## Band gaps of crystals that contain oxygen

Calculated values of band gaps for 10 crystals that contain oxygen follow. Method: PBE0, program: the unnamed code. The crystal structures had been relaxed with r2SCAN before these calculations. Mean atomic mass comes from the formula, not from the calculations.

| crystal | mean atomic mass (u) | band gap (eV) |
|---|---|---|
| Hf3TiO8 (P-43m) | 59.3 | 5.97 |
| Hf2TiVO8 (Cm) | 48.6 | 3.53 |
| LaAlO3 (R-3c) | 42.8 | 6.07 |
| MgZnO2 (R-3m) | 30.4 | 4.84 |
| Mg2SnO4 (Imma) | 33.0 | 5.20 |
| AlInO3 (R-3c) | 38.0 | 4.50 |
| HfSn3O8 (P-42m) | 55.2 | 4.10 |
| TaAlO4 (Cmc2_1) | 45.3 | 5.68 |
| AlBiO3 (R-3c) | 56.8 | 4.20 |
| Mg3AlGaO6 (R3m) | 24.1 | 5.55 |

No clear relation between band gap and mean atomic mass appears in this table. Similar band gap does not mean similar mean atomic mass: Hf3TiO8 and LaAlO3 have 5.97 eV and 6.07 eV, yet 59.3 u and 42.8 u.